Below are the density and volume per atom of 15 crystals of space group Pmmm. They were calculated, not measured. The method was SevenNet-l3i5, and the program was SevenNet. Unlike the other columns, the mean atomic mass is fixed by the formula.

| crystal | density (g/cm³) | volume per atom (Å³) | mean atomic mass (u) |
|---|---|---|---|
| ZrHfTi2N4 | 8.0 | 10.9 | 52.68 |
| FeCoNi2 | 8.7 | 11.0 | 58.04 |
| FeCoNi4Pt2 | 12.7 | 12.1 | 92.46 |
| AlCu3 | 7.3 | 12.4 | 54.41 |
| GeSn3O8 | 6.5 | 11.9 | 46.40 |
| Zr3HfO8 | 7.1 | 11.3 | 48.35 |
| Hf2TiWO8 | 8.1 | 12.2 | 59.72 |
| Nb12Al3In | 7.5 | 18.0 | 81.91 |
| KNaNbSbO6 | 4.8 | 12.9 | 37.27 |
| Al6NiRh3Ru2 | 7.6 | 13.3 | 60.95 |
| WSi2PbO8 | 7.3 | 10.9 | 47.93 |
| Cr3GaB4 | 6.2 | 9.0 | 33.62 |
| HfTi2TaO8 | 6.9 | 11.7 | 48.60 |
| Co3Ni7PdPt | 10.5 | 11.8 | 74.10 |
| NiAg2Pd | 10.0 | 15.8 | 95.21 |

The density ranges from 4.8 g/cm³ for KNaNbSbO6 to 12.7 g/cm³ for FeCoNi4Pt2. The mean atomic mass and the density tend to rise together. This holds for most, though not necessarily all, entries. An exception appears with Nb12Al3In and FeCoNi2. With 81.91 u, Nb12Al3In has the higher mean atomic mass, while FeCoNi2 has 58.04 u. The density of Nb12Al3In, 7.5 g/cm³, is lower than the 8.7 g/cm³ of FeCoNi2. Nb12Al3In is less dense than FeCoNi2, although its atoms are heavier. The reason is the space per atom. Each atom of Nb12Al3In occupies 18.0 Å³. In FeCoNi2 the value is 11.0 Å³. Taken together, the 3 crystals that contain cobalt average 10.6 g/cm³ in density. The remaining crystals average 7.3 g/cm³. Calculations of this kind leave open whether each crystal can be made. Some of the crystals exist only on paper.